### A table of crystals that contain silicon with formation energy and effective electron mass

The formation energy and effective electron mass below are computed values. We got them with PBEsol in SIESTA 5.4.2, for 7 crystals that contain silicon. The mean atomic mass is here for reference. It's fixed by the formula, not computed.

```
crystal,formation energy (eV/atom),mean atomic mass (u),electron mass (mₑ)
Cs2SiF6 (Fm-3m),-3.31,45.3,0.46
ZrSi2GeO8 (Pm),-2.57,29.0,0.66
Si3Ge3N8 (R-3m),-0.80,29.6,0.36
Si2Ge3SnN8 (Pm),-0.48,36.1,0.32
Si2GeSnSe8 (P2),-0.29,73.3,0.45
SiGePbN4 (I2_12_12_1),-0.13,52.0,0.16
Si4Ge5Sn (Cm),0.04,59.4,0.24
```

The effective electron mass runs from 0.16 mₑ for SiGePbN4 up to 0.66 mₑ for ZrSi2GeO8. Now compare the formation energy with the effective electron mass. A higher formation energy mostly comes with a smaller effective electron mass. Here's an exception. The formation energy of ZrSi2GeO8, -2.57 eV/atom, is higher than the -3.31 eV/atom of Cs2SiF6. Even so, the effective electron mass of ZrSi2GeO8 is larger: 0.66 mₑ, where Cs2SiF6 has 0.46 mₑ. Mean effective electron mass: 0.28 mₑ for the 3 crystals that contain nitrogen, 0.45 mₑ for the others.